## Table of lattice parameter a and density for crystals of space group P4/nmm that contain gold

We calculated the lattice parameter a and density of 12 crystals of space group P4/nmm that contain gold with MACE-MPA-0. The calculations were run in MACE 0.3.16, and the results are collected in the table below. The mean atomic mass is given from the formula of each crystal. No calculation of the structure enters it.

| crystal | mean atomic mass (u) | a (Å) | density (g/cm³) |
|---|---|---|---|
| VAu | 123.96 | 3.1268 | 13.31 |
| TiAu | 122.42 | 3.2894 | 12.07 |
| NbAu | 144.94 | 3.3958 | 13.17 |
| TaAu | 188.96 | 3.4059 | 17.79 |
| ZrAu | 144.10 | 3.4968 | 12.05 |
| MgAu | 110.64 | 3.6463 | 9.66 |
| GaAu | 133.35 | 3.7095 | 12.17 |
| Cu2AuPdSn2 | 111.32 | 4.0185 | 10.24 |
| NdAuSO | 97.32 | 4.0861 | 9.16 |
| Au2Sb | 171.90 | 4.1935 | 13.29 |
| SmAuSi | 125.14 | 4.3275 | 9.49 |
| LiAuSb | 108.56 | 4.8098 | 7.81 |

The density and the lattice parameter a tend to run in opposite directions here. Where the density is higher, the lattice parameter a is mostly smaller. Compare Au2Sb with ZrAu: the density of Au2Sb is higher (13.29 g/cm³ against 12.05 g/cm³), while its lattice parameter a is larger (4.1935 Å against 3.4968 Å). This runs against the tendency. Comparing TaAu with TiAu gives one more exception: TaAu has a higher density, 17.79 g/cm³ against 12.07 g/cm³, yet a larger lattice parameter a, 3.4059 Å against 3.2894 Å. The density hardly differs between NbAu and Au2Sb, at 13.17 g/cm³ and 13.29 g/cm³. Their lattice parameters a, 3.3958 Å and 4.1935 Å, differ clearly. The largest lattice parameter a in the table belongs to LiAuSb (4.8098 Å). The smallest lattice parameter a belongs to VAu (3.1268 Å). The values VAu 3.1268 Å, NbAu 3.3958 Å, TaAu 3.4059 Å show the lattice parameter a increasing steadily as one element is replaced by the next heavier member of its group.